The table below lists the maximum atomic spin moment, density of states near the Fermi level and degree of spin polarisation near the Fermi level of 14 crystals of four elements, all calculated with PW91 in VASP. Before these calculations, all structures were relaxed with PBEsol.

| crystal | structure | max. spin moment of an atom (μB) | DOS within 0.2 eV of the Fermi level (states/eV per atom) | degree of spin polarisation (%) |
|---|---|---|---|---|
| KMnCu3S4 | P-43m | 2.6 | 0.61 | 100 |
| K4CrCuS4 | I222 | 2.7 | 0.50 | 100 |
| K2MnAgF6 | Fm-3m | 3.7 | 0.21 | 100 |
| K2MnCuF6 | Fm-3m | 4.1 | 0.17 | 100 |
| CrRhS2O2 | Cmmm | 2.2 | 0.51 | 58 |
| Ba2RuPbO6 | P4/mmm | 1.8 | 0.23 | 49 |
| CaCoAgAs2 | I-4m2 | 0.8 | 0.75 | 47 |
| VAlAsN | P3m1 | 1.8 | 0.55 | 47 |
| Mn6ZnSnC2 | P4/mmm | 1.7 | 0.82 | 38 |
| MnAl2ReSn2 | P-4m2 | 2.6 | 0.36 | 31 |
| CaCoNiP2 | I-4m2 | 0.4 | 0.73 | 25 |
| RhMoS2O2 | Cmmm | 0.7 | 0.54 | 20 |
| BaSrRu2O6 | Imm2 | 1.1 | 0.53 | 7 |
| HfCoNiSi2 | I-4m2 | 0.1 | 0.74 | 2 |

On the whole, the density of states near the Fermi level and the maximum atomic spin moment move in opposite directions: a higher density of states near the Fermi level tends to come with a smaller maximum atomic spin moment. KMnCu3S4 and Ba2RuPbO6 do not follow this. The density of states near the Fermi level of KMnCu3S4 is higher (0.61 states/eV per atom versus 0.23 states/eV per atom), but its maximum atomic spin moment of 2.6 μB is larger than the 1.8 μB of Ba2RuPbO6.